Logged here are 6 crystals of three elements with their effective electron mass and band gap, computed at the PBEsol+D3(BJ) level using SIESTA. Before these calculations, all structures were relaxed with HSE06. Mean atomic masses are worked out from the formulae alone and are not part of the computed results.

\begin{tabular}{lrrrr}
\hline
crystal & structure & mean atomic mass (u) & electron mass (mₑ) & band gap (eV) \\
\hline
B4SbP3 & I-42m & 32 & 0.30 & 0.914 \\
ZnSnO3 & R3c & 46 & 0.19 & 1.362 \\
Si3Sn3N8 & Pm & 39 & 0.32 & 1.752 \\
AlAgS2 & I-42d & 50 & 0.22 & 2.072 \\
SnSiO4 & P4\_122 & 35 & 0.59 & 2.599 \\
LaAlO3 & R-3c & 43 & 0.77 & 3.906 \\
\hline
\end{tabular}

Taken across the table, the crystals with the larger effective electron mass mostly show the larger band gap too. It does not hold for B4SbP3 against ZnSnO3: effective electron mass 0.30 mₑ against 0.19 mₑ, but band gap 0.914 eV against 1.362 eV, so the band gap of B4SbP3 is smaller. Mean effective electron mass: 0.52 mₑ for the 3 crystals that contain oxygen, 0.28 mₑ for all the others.